# Distance to the site's neighbours and change in volume per atom for point defects in crystals that contain zinc

For 7 point defects in crystals that contain zinc, distance to the site's neighbours and change in volume per atom were calculated with LDA, using CP2K.

| crystal | crystal structure | defect | mean distance to neighbours (Å) | change in volume (%) |
|---|---|---|---|---|
| ZnCu2GeSe4 | I-42m | 12.5% Pb | 2.80 | 5.03 |
| Zn3HgTe4 | Amm2 | 25% Sb | 2.64 | −1.27 |
| HgZnTe2 | P6_3mc | Al-doped, cell of 32 atoms | 2.67 | 1.21 |
| ZnS | zinc blende | 12.5% Br | 2.63 | 4.73 |
| ZnSnAs2 | I-42d | 12.5% S | 2.51 | 0.22 |
| CaZn3O4 | R3m | 25% F | 2.14 | 6.94 |
| ZnCdTeSe | Pmm2 | 25% In | 2.76 | 2.08 |

The largest change in volume per atom belongs to CaZn3O4 with 25% F (6.94 %), the smallest to Zn3HgTe4 with 25% Sb (−1.27 %). Here the change in volume per atom says little about the distance to the site's neighbours. Mean change in volume per atom: 0.67 % for the 3 crystals that contain tellurium, 4.23 % for the rest.